Table of crystals that contain zinc with computed band gaps

Here we have 10 crystals that contain zinc. Their band gaps were computed with HSE06@PBE, using GPAW. The structures used here had already been relaxed with PBEsol. The formula alone gives the mean atomic mass, so that column does not depend on the calculations.

```json
[
  {"crystal": "MgZnF4", "structure": "I4_1md", "band gap (eV)": 7.26, "mean atomic mass (u)": 27.6},
  {"crystal": "ZnCl2", "structure": "I-42d", "band gap (eV)": 5.64, "mean atomic mass (u)": 45.4},
  {"crystal": "Zn2TeSe", "structure": "R3m", "band gap (eV)": 1.41, "mean atomic mass (u)": 84.3},
  {"crystal": "Cs4ZnHgCl8", "structure": "Pm", "band gap (eV)": 4.52, "mean atomic mass (u)": 77.2},
  {"crystal": "Na3ZnCl5", "structure": "I4/mcm", "band gap (eV)": 5.01, "mean atomic mass (u)": 34.6},
  {"crystal": "Zn2BeSe3", "structure": "I-4m2", "band gap (eV)": 3.06, "mean atomic mass (u)": 62.8},
  {"crystal": "ZnSe", "structure": "zinc blende", "band gap (eV)": 2.36, "mean atomic mass (u)": 72.2},
  {"crystal": "Mg2ZnCdW4O16", "structure": "C2", "band gap (eV)": 4.91, "mean atomic mass (u)": 50.7},
  {"crystal": "ZnBeHgTe3", "structure": "P3m1", "band gap (eV)": 1.39, "mean atomic mass (u)": 109.6},
  {"crystal": "Zn2Cd2Te2SeS", "structure": "Amm2", "band gap (eV)": 1.33, "mean atomic mass (u)": 90.2}
]
```

On the whole, a crystal with a larger band gap usually has a lower mean atomic mass. The tendency does not hold for ZnCl2 compared with Na3ZnCl5. Although the band gap of ZnCl2 is larger, at 5.64 eV against 5.01 eV, its mean atomic mass of 45.4 u is higher than the 34.6 u of Na3ZnCl5.